Calculated density, band gap and mean nearest-neighbour distance of crystals that contain selenium

For 10 crystals that contain selenium, the density, band gap and mean nearest-neighbour distance were calculated with r2SCAN+D4, using VASP. The values are given in the table below. The mean atomic mass in the table is not a result of the calculations but follows from the formula.

| crystal | structure | mean atomic mass (u) | density (g/cm³) | band gap (eV) | mean nearest-neighbour distance (Å) |
|---|---|---|---|---|---|
| Mg2SbSe2 | P6_3/mmc | 65.66 | 4.32 | 0.00 | 2.648 |
| AlInTeSe | Pm | 87.09 | 4.75 | 1.24 | 2.561 |
| InSe | P6_3/mmc | 96.90 | 5.38 | 0.88 | 2.646 |
| MgCd2Se3 | P3m1 | 81.01 | 4.85 | 1.55 | 2.605 |
| Bi4Se3SCl4 | Pm | 103.89 | 6.20 | 2.02 | 2.788 |
| CsGaSeO | Pmm2 | 74.40 | 4.91 | 0.00 | 2.294 |
| TeSe3 | R-3c | 91.13 | 6.15 | 0.00 | 2.818 |
| Hg4Te3Se | R3m | 158.02 | 7.80 | 0.00 | 2.772 |
| SiSe2 | P3_221 | 62.01 | 4.10 | 1.96 | 2.293 |
| Li2Se | antifluorite | 30.95 | 2.91 | 3.45 | 2.581 |

A higher density tends to go with a larger mean nearest-neighbour distance in this table. This does not hold for CsGaSeO and Mg2SbSe2. The density of CsGaSeO is higher (4.91 g/cm³ against 4.32 g/cm³), but its mean nearest-neighbour distance is smaller (2.294 Å against 2.648 Å).